Here we summarize PET-MAD-S 1.6 calculations in UPET of the Poisson's ratio and mean nearest-neighbour distance for 14 crystals that contain arsenic. Unlike the other columns, the mean atomic mass is taken from the formula rather than calculated.

| crystal | structure | Poisson's ratio | mean atomic mass (u) | mean nearest-neighbour distance (Å) |
|---|---|---|---|---|
| GaAs | wurtzite | 0.238 | 72 | 2.4554 |
| Ga3As2N | Cmc2_1 | 0.245 | 62 | 2.1337 |
| Al7Ga2As6P3 | Cm | 0.252 | 48 | 2.4110 |
| Al5GaSb2As4 | Pmm2 | 0.257 | 62 | 2.4954 |
| BeCdGe2As4 | I-4 | 0.262 | 71 | 2.3733 |
| NaScAg2AsP | P321 | 0.275 | 65 | 2.6845 |
| Al4Ga2In2As5N3 | Pm | 0.276 | 56 | 2.1350 |
| AlGaIn2Sb2As2 | P-4m2 | 0.278 | 90 | 2.6108 |
| Al2GaIn4As7 | C2 | 0.279 | 79 | 2.5179 |
| Zr5As4 | P6_3/mcm | 0.286 | 84 | 2.7564 |
| AlIn2SbAs2 | I-4m2 | 0.290 | 88 | 2.6012 |
| AlIn4SbAsP3 | Pm | 0.296 | 78 | 2.5564 |
| Cs2AgAsCl6 | Fm-3m | 0.307 | 66 | 2.7686 |
| RbSr2AsI2 | P-6m2 | 0.309 | 98 | 3.3549 |

In this table, RbSr2AsI2 has the highest Poisson's ratio, at 0.309, and GaAs the lowest, at 0.238. Crystals with a larger mean nearest-neighbour distance mostly have a higher Poisson's ratio as well, though the trend is not strict. Compare GaAs and Al4Ga2In2As5N3. The mean nearest-neighbour distance is larger for GaAs (2.4554 Å against 2.1350 Å), but the Poisson's ratio of GaAs is lower (0.238 against 0.276), contrary to the trend. Averaged over the 7 crystals that contain gallium, the Poisson's ratio is 0.261. For the rest of the table it is 0.289.